## Calculated distance to the site's neighbours and change in volume per atom of bismuth-doped crystals that contain tin

The table lists the distance to the site's neighbours and change in volume per atom of 12 bismuth-doped crystals that contain tin, calculated with SevenNet-0 in SevenNet 0.13.0.

```
crystal    crystal structure                      defect  mean distance to neighbours (Å)  change in volume (%)
Sn3Te2S                P-3m1  Bi-doped, cell of 24 atoms                           3.1858                   0.8
Nb3Sn                  Pm-3n  Bi-doped, cell of 32 atoms                           3.1502                   1.5
Si2GeSn                  R3m  Bi-doped, cell of 28 atoms                           2.7391                   1.1
InCo3SnS2               R-3m  Bi-doped, cell of 28 atoms                           2.7278                   0.9
CdSnS3                   R-3  Bi-doped, cell of 30 atoms                           2.7123                   1.9
Si6Ge7Sn                  R3  Bi-doped, cell of 42 atoms                           2.7092                   1.7
SiGe2Sn                 P3m1  Bi-doped, cell of 32 atoms                           2.7038                   2.5
Si2Sn                  I-4m2  Bi-doped, cell of 30 atoms                           2.6834                   1.1
Sc2ZnSnO6                 R3  Bi-doped, cell of 40 atoms                           2.3059                   1.8
MgCdSn2O6                 R3  Bi-doped, cell of 40 atoms                           2.2847                   2.1
Cd2SnO4                 Pbam  Bi-doped, cell of 28 atoms                           2.2254                   2.3
GeSnO4               P-42_1m  Bi-doped, cell of 24 atoms                           2.2039                   3.6
```

Crystals with a larger change in volume per atom tend to have a smaller distance to the site's neighbours. Bi-doped CdSnS3 departs from this trend: its change in volume per atom of 1.9 % exceeds the 1.1 % of Bi-doped Si2Sn, yet its distance to the site's neighbours of 2.7123 Å is larger than the 2.6834 Å of Bi-doped Si2Sn. Crystals that contain oxygen, 4 in number, average 2.5 % in change in volume per atom, while the rest average 1.4 %. The largest change in volume per atom belongs to Bi-doped GeSnO4 (3.6 %), the smallest to Bi-doped Sn3Te2S (0.8 %).